**Surface energy, mean nearest-neighbour distance, electron affinity and ionisation energy of films that contain nitrogen**

Here we have 15 films that contain nitrogen, and for each one the surface energy, mean nearest-neighbour distance, electron affinity and ionisation energy were calculated with PBE, using the unnamed plane-wave code.

| crystal | crystal structure | film | surface energy (J/m²) | mean nearest-neighbour distance (Å) | electron affinity (eV) | ionisation energy (eV) |
|---|---|---|---|---|---|---|
| AlBPN(11-20) | P3m1 | 9.5 Å | 1.2 | 1.722 | 3.441 | 5.0 |
| ZnSiN2(11-20) | P3m1 | 10.7 Å | 0.9 | 1.775 | 4.086 | 5.0 |
| Ge3N4(0001) | P6_3/m | 7.8 Å | 1.9 | 1.813 | 5.228 | 5.9 |
| MgGeN2(11-20) | P3m1 | 9.7 Å | 1.0 | 1.870 | 4.088 | 4.8 |
| Al2InN3(11-20) | P3m1 | 6.5 Å | 1.5 | 1.883 | 4.109 | 5.3 |
| Au4N3F3(100) | C2 | 17.9 Å | 0.1 | 2.014 | 5.831 | 6.0 |
| YGaIn2N4(010) | Cm | 7.1 Å | 1.1 | 2.031 | 3.598 | 4.5 |
| Sc3Al2N5(100) | C2/m | 10.4 Å | 1.8 | 2.038 | 3.413 | 4.5 |
| Sc2AlN3(110) | I4/mmm | 6.6 Å | 1.0 | 2.065 | 2.743 | 3.6 |
| InN(10-10) | wurtzite | 12.4 Å | 1.2 | 2.133 | 4.898 | 5.1 |
| Y2Sc3N5(110) | I4/mmm | 4.7 Å | 1.0 | 2.180 | 2.514 | 3.0 |
| YSc2N3(010) | C2/m | 14.8 Å | 2.2 | 2.216 | 2.687 | 2.8 |
| AlGaIn3Sb3N2(010) | Cm | 6.0 Å | 0.3 | 2.235 | 4.350 | 4.6 |
| La4Se3N2(100) | Pnnm | 7.2 Å | 0.6 | 2.566 | 3.637 | 5.0 |
| Ba3SbN(11-20) | P6_3/mmc | 7.6 Å | 0.4 | 2.819 | 2.054 | 2.4 |

The electron affinity and the ionisation energy go the same way on the whole, in that the larger the one, the higher the other, as a rule rather than without fail. The tendency does not hold for every pair. AlGaIn3Sb3N2(010) has the larger electron affinity (4.350 eV against 3.441 eV for AlBPN(11-20)), yet its ionisation energy of 4.6 eV is lower than that of AlBPN(11-20), at 5.0 eV. Averaged over the 4 crystals that contain scandium, the electron affinity is 2.839 eV. For the remaining ones it is 4.120 eV.